**Properties of films with (010) faces that contain selenium: mean nearest-neighbour distance and surface energy**

Calculations with PET-OMat-S, performed in UPET, provide the mean nearest-neighbour distance and surface energy of the 10 films with (010) faces that contain selenium shown below.

```
crystal           crystal structure    film  mean nearest-neighbour distance (Å)  surface energy (J/m²)
AlGaSe3(010)                     Cc   6.8 Å                                 2.40                   0.09
ZnCd3Te2Se2(010)                 Cm   8.9 Å                                 2.61                   0.19
AlAgTeSe(010)                    Cc   4.4 Å                                 2.50                   0.19
PdSe2(010)                     Pa-3   9.4 Å                                 2.47                   0.20
BiSbTe2Se(010)                   Cm   6.4 Å                                 2.80                   0.26
Cu2SiSe3(010)                    Cc  17.4 Å                                 2.33                   0.27
BeCd2Se2S(010)                 Imm2  12.3 Å                                 2.35                   0.31
PdTeSe(010)                    C2/m   5.9 Å                                 2.54                   0.50
Rb2Pd3Se4(010)                 Fddd   5.7 Å                                 2.62                   0.57
OsSbSe(010)                  P2_1/c   6.3 Å                                 2.49                   0.95
```

Of the crystals listed, OsSbSe(010) has the highest surface energy, at 0.95 J/m², and AlGaSe3(010) has the lowest, at 0.09 J/m². Knowing the surface energy of a crystal in this table gives little indication of its mean nearest-neighbour distance.